Bulk modulus, Drude plasma energy, elastic constant C33 and product of resistivity and mean free path across crystals that contain aluminium

The table below collects the bulk modulus, Drude plasma energy, elastic constant C33 and product of resistivity and mean free path for 14 crystals that contain aluminium, computed with PBEsol in VASP.

| crystal | structure | bulk modulus (GPa) | Drude plasma energy (eV) | C33 (GPa) | resistivity × mean free path (×10⁻¹⁶ Ω m²) |
|---|---|---|---|---|---|
| TiAlCoPt | P4mm | 196.8 | 4.1 | 292.00 | 10.2 |
| Al2CoRu | P4/mmm | 206.2 | 5.2 | 343.46 | 9.8 |
| ZrTaAl2 | P4/mmm | 136.2 | 5.3 | 184.03 | 11.2 |
| Al3NiCu | P3m1 | 129.2 | 5.7 | 292.32 | 14.3 |
| Ti3Al2W | P4/mmm | 139.4 | 2.9 | 184.68 | 17.7 |
| AlRh2Mo | P4/mmm | 252.7 | 5.2 | 364.30 | 13.3 |
| AlRh2Ir | P4/mmm | 262.7 | 5.9 | 349.30 | 6.9 |
| ScHfAl | P4/nmm | 78.5 | 2.8 | 163.66 | 18.4 |
| Al2NiRu | P4/mmm | 191.9 | 5.1 | 335.58 | 12.0 |
| Al3Ag | P-6m2 | 92.5 | 8.8 | 138.67 | 7.8 |
| Al3Rh2Ru | P4/mmm | 215.0 | 4.9 | 379.99 | 15.4 |
| TaAlIr2 | P4/mmm | 275.3 | 6.7 | 426.52 | 9.0 |
| Hf2Al3Rh | R-3m | 151.8 | 3.8 | 288.11 | 13.5 |
| Al3NiCuRu | P3m1 | 171.8 | 5.3 | 323.55 | 9.5 |

Nothing in the table has an elastic constant C33 above that of TaAlIr2, 426.52 GPa, or below that of Al3Ag, 138.67 GPa. Broadly, crystals with a higher bulk modulus also have a higher elastic constant C33, though not every pair follows this. One exception is TiAlCoPt against Al3NiCuRu: TiAlCoPt has the higher bulk modulus (196.8 GPa against 171.8 GPa), yet its elastic constant C33 is lower, 292.00 GPa against 323.55 GPa. The 4 crystals that contain ruthenium have a mean elastic constant C33 of 345.64 GPa, and the rest a mean of 268.36 GPa.